### Calculated band gaps of crystals of three elements

Using GPAW 26.7.0 with rSCAN, band gaps were computed for 10 crystals of three elements, and these values make up the table below. These values were computed on structures relaxed beforehand with r2SCAN. The mean atomic mass is not a calculated result: it follows directly from the formula.

\begin{tabular}{lrr}
\hline
crystal & band gap (eV) & mean atomic mass (u) \\
\hline
CsPbBr3 (cubic perovskite) & 1.95 & 116.0 \\
CsNbO3 (cubic perovskite) & 1.69 & 54.8 \\
Rb2PbCl6 (Fm-3m) & 1.58 & 65.6 \\
Tl3AsSe3 (R3m) & 0.94 & 132.1 \\
Ag3SI (R3) & 0.93 & 96.5 \\
Cu2HgI4 (I-42m) & 0.93 & 119.3 \\
KSnSb (P6\_3mc) & 0.50 & 93.2 \\
Al3AsSe3 (R3m) & 0.00 & 56.1 \\
Ta3WSe8 (Cmmm) & 0.00 & 113.2 \\
LuNi2Si2 (I4/mmm) & 0.00 & 69.7 \\
\hline
\end{tabular}

Both Tl3AsSe3 and Ag3SI have close values of band gap (0.94 eV and 0.93 eV), yet Tl3AsSe3 has a mean atomic mass of 132.1 u and Ag3SI one of 96.5 u. For this set, knowing band gap tells us little about mean atomic mass.